Crystals that contain aluminium, with computed elastic constant C44, elastic constant C12, elastic constant C11 and longitudinal speed of sound

For 11 crystals that contain aluminium, the elastic constant C44, elastic constant C12, elastic constant C11 and longitudinal speed of sound were calculated with PW91, using VASP 6.6.1, and the results are collected in the following table.

```
crystal     structure  C44 (GPa)  C12 (GPa)  C11 (GPa)  longitudinal speed of sound (km/s)
AlN       zinc blende     180.95        150      284.6                               10.57
AlRu        CsCl type     121.73        149      316.8                                6.63
AlNi        CsCl type     114.86        137      205.3                                6.57
AlFe        CsCl type     138.29        137      260.2                                7.33
AlCo        CsCl type     138.20        131      280.2                                7.26
AlAs      zinc blende      51.52         49      104.5                                5.80
AlAs         wurtzite      31.96         45      124.9                                5.77
AlB2N3          I-4m2     242.05         40      651.7                               13.16
AlB2As3         I-4m2      83.48         25      211.7                                6.71
AlGa2As3        I-4m2      51.22         21      125.5                                5.08
AlGa2Sb3        I-4m2      35.84         16       89.1                                4.16
```

The highest longitudinal speed of sound in the table is found for AlB2N3, at 13.16 km/s, and the lowest longitudinal speed of sound for AlGa2Sb3, at 4.16 km/s. As a rule, though not without exceptions, the elastic constant C44 is higher for those crystals whose longitudinal speed of sound is higher. The trend does not hold for AlAs (wurtzite) and AlGa2As3: although AlAs (wurtzite) has the higher longitudinal speed of sound of the two (5.77 km/s against 5.08 km/s), its elastic constant C44 of 31.96 GPa is lower than the 51.22 GPa of AlGa2As3.